PBEsol calculations in GPAW 26.7.0 supply the effective hole mass and elastic constant C11 for the 13 crystals that contain tellurium of this table.

\begin{tabular}{lrrr}
\hline
crystal & structure & hole mass (mₑ) & C11 (GPa) \\
\hline
Ba4TeSe3 & Pm-3m & 0.388 & 89 \\
NaAlTe2 & I-42d & 0.442 & 48 \\
SnPbTeS & R3m & 0.302 & 90 \\
LiBiTe2 & R-3m & 0.899 & 67 \\
AlAgTe2 & I-42d & 0.226 & 67 \\
Li3NbTe4 & P-43m & 1.124 & 20 \\
NaMgCuTe2 & P-4m2 & 0.346 & 68 \\
RbBiTe2 & P6\_3/mmc & 1.142 & 45 \\
MgTe & wurtzite & 0.445 & 52 \\
Zn2TeSe & P-4m2 & 0.188 & 100 \\
Ba3GeTe4 & Pm-3m & 0.365 & 86 \\
CaTe & rock salt & 0.308 & 94 \\
Ca2MgTe3 & P-3m1 & 0.331 & 75 \\
\hline
\end{tabular}

The elastic constant C11 mostly falls as the effective hole mass rises across the table. Ba4TeSe3 has a larger effective hole mass than AlAgTe2 (0.388 mₑ against 0.226 mₑ). Its elastic constant C11, at 89 GPa, is nevertheless higher than the 67 GPa of AlAgTe2. At 1.142 mₑ, the effective hole mass of RbBiTe2 is the largest in the table. That of Zn2TeSe, at 0.188 mₑ, is the smallest.